For 7 point defects in crystals that contain arsenic, the substitution energy, change in volume per atom and distance to the site's neighbours were computed with r2SCAN using the unnamed code, and the results are given in the table.

| crystal | crystal structure | defect | substitution energy (eV) | change in volume (%) | mean distance to neighbours (Å) |
|---|---|---|---|---|---|
| AlAs | zinc blende | Ni-doped, cell of 32 atoms | 2.406 | -0.7 | 2.37 |
| GaAlAs2 | P3m1 | Cd-doped, cell of 48 atoms | 1.272 | 0.8 | 2.59 |
| GaIn2AsP2 | Cm | Pb-doped, cell of 36 atoms | 1.687 | 1.4 | 2.72 |
| GaAs | zinc blende | Na-doped, cell of 32 atoms | 2.412 | 2.0 | 2.68 |
| Ga6Sb3As2P | Cm | Sn-doped, cell of 24 atoms | 0.725 | -0.4 | 2.60 |
| Ga2In2AsN3 | R3m | Pb-doped, cell of 32 atoms | 2.212 | 1.5 | 2.30 |
| Cu3AsS4 | I-42m | Sn-doped, cell of 32 atoms | -1.140 | 1.6 | 2.41 |

Knowing the change in volume per atom of a crystal in this table gives little indication of its distance to the site's neighbours. The largest change in volume per atom belongs to Na-doped GaAs (2.0 %), the smallest to Ni-doped AlAs (-0.7 %).